## Computed surface energy and ionisation energy for films with (11-20) faces that contain arsenic

For 9 films with (11-20) faces that contain arsenic, the surface energy and ionisation energy were calculated with PBE using the unnamed code and are given below.

| crystal | crystal structure | film | surface energy (J/m²) | ionisation energy (eV) |
|---|---|---|---|---|
| Al5As3P2(11-20) | R3m | 4.0 Å | 0.606 | 5.783 |
| Al2Ga3AsP4(11-20) | R3m | 5.9 Å | 0.810 | 5.474 |
| Ga5AsP4(11-20) | R3m | 7.9 Å | 0.683 | 5.285 |
| AlGa2As2P(11-20) | P3m1 | 6.0 Å | 0.696 | 5.260 |
| Al4SbAsP2(11-20) | R3m | 6.1 Å | 0.701 | 5.124 |
| In3AsP2(11-20) | P3m1 | 6.4 Å | 0.566 | 5.121 |
| GaIn3As4(11-20) | R3m | 10.8 Å | 0.435 | 4.872 |
| Al4BiSbAs2(11-20) | R3m | 10.7 Å | 0.469 | 4.689 |
| AlInBiAs(11-20) | R3m | 20.1 Å | 0.397 | 4.499 |

A higher surface energy mostly goes with a higher ionisation energy. Al4SbAsP2(11-20) departs from this trend: its surface energy of 0.701 J/m² exceeds the 0.606 J/m² of Al5As3P2(11-20), yet its ionisation energy of 5.124 eV is lower than the 5.783 eV of Al5As3P2(11-20). A mean surface energy of 0.677 J/m² is found for the 6 crystals that contain phosphorus, against 0.434 J/m² for all others.